Crystals of space group P3m1 compared by estimated Vickers hardness and elastic constant C12

This table gives calculated values of the estimated Vickers hardness and elastic constant C12 for 13 crystals of space group P3m1, obtained with MACE-MPA-0 in MACE.

| crystal | estimated Vickers hardness (GPa) | C12 (GPa) |
|---|---|---|
| AlIn2Sb3 | 2.8 | 30 |
| GaIn3Sb2As2 | 3.0 | 36 |
| InB2As2P | 4.4 | 37 |
| GaAlSb2 | 3.9 | 38 |
| In8Sb3As3P2 | 3.0 | 39 |
| In3AsP2 | 3.9 | 46 |
| AlGa5SbAs5 | 4.5 | 46 |
| Al4B4Sb5As3 | 4.6 | 50 |
| Si4GeC | 5.1 | 54 |
| GaBP2 | 7.0 | 57 |
| Al2GaB3P6 | 6.3 | 59 |
| Al3AsP2 | 6.2 | 65 |
| AlGaBP3 | 5.7 | 70 |

Sorted by elastic constant C12, the crystals fall roughly into the same order by estimated Vickers hardness. A higher elastic constant C12 usually comes with a higher estimated Vickers hardness. AlGaBP3 and GaBP2 run against this tendency. Although the elastic constant C12 of AlGaBP3 is higher, 70 GPa as against 57 GPa, its estimated Vickers hardness (5.7 GPa) is lower than that of GaBP2 (7.0 GPa).